The table lists electron affinity, mean nearest-neighbour distance and band gap for 8 films with (010) faces that contain selenium. I calculated all values with PBEsol in GPAW 26.7.0.

```
crystal,crystal structure,film,electron affinity (eV),mean nearest-neighbour distance (Å),band gap (eV)
GeSe2(010),Fdd2,21.6 Å,4.48,2.3790,1.4
AgAuSe2(010),–,"8 Å, Ag at the surface",4.36,2.4851,0.2
ZrHfSe2O2(010),–,"7 Å, Se at the surface",4.30,2.2260,0.2
Pt2Se3S(010),Cm,3.7 Å,4.27,2.2733,0.8
Sc2GeTe2Se2(010),Imm2,8.5 Å,4.24,2.6580,0.5
Zn2SeS(010),Cm,5.8 Å,3.53,2.3074,2.5
Mg2SeS(010),Pmmn,16.0 Å,3.08,2.6015,1.9
BaSeO3(010),P2_1/m,8.5 Å,2.47,1.8995,3.5
```

The electron affinity and the band gap tend to move in opposite directions here. Compare GeSe2(010) and ZrHfSe2O2(010). The electron affinity of GeSe2(010) is larger (4.48 eV against 4.30 eV), but its band gap, 1.4 eV, is larger than that of ZrHfSe2O2(010), 0.2 eV.